# Minimum direct gap and mean nearest-neighbour distance of crystals of space group I-4m2

Below are 12 crystals of space group I-4m2. For each, the table gives minimum direct gap and mean nearest-neighbour distance as calculated with r2SCAN in VASP 6.6.1.

\begin{tabular}{lrr}
\hline
crystal & minimum direct gap (eV) & mean nearest-neighbour distance (Å) \\
\hline
B7As2N5 & 0.6 & 1.685 \\
YNbSi2O8 & 3.2 & 1.717 \\
Si2C3 & 1.9 & 1.817 \\
Si4GeC5 & 1.9 & 1.898 \\
NbBiO4 & 2.1 & 2.053 \\
Sc2AlInN4 & 2.0 & 2.136 \\
AlB2As3 & 0.9 & 2.170 \\
Zn3Be2Se4S & 2.5 & 2.325 \\
Mg5SeS4 & 3.7 & 2.463 \\
Mg3Se2S & 3.5 & 2.515 \\
Cd5Se2S3 & 1.2 & 2.582 \\
In5As4P & 0.3 & 2.622 \\
\hline
\end{tabular}

Minimum direct gap says little about mean nearest-neighbour distance in this set. No clear pattern shows.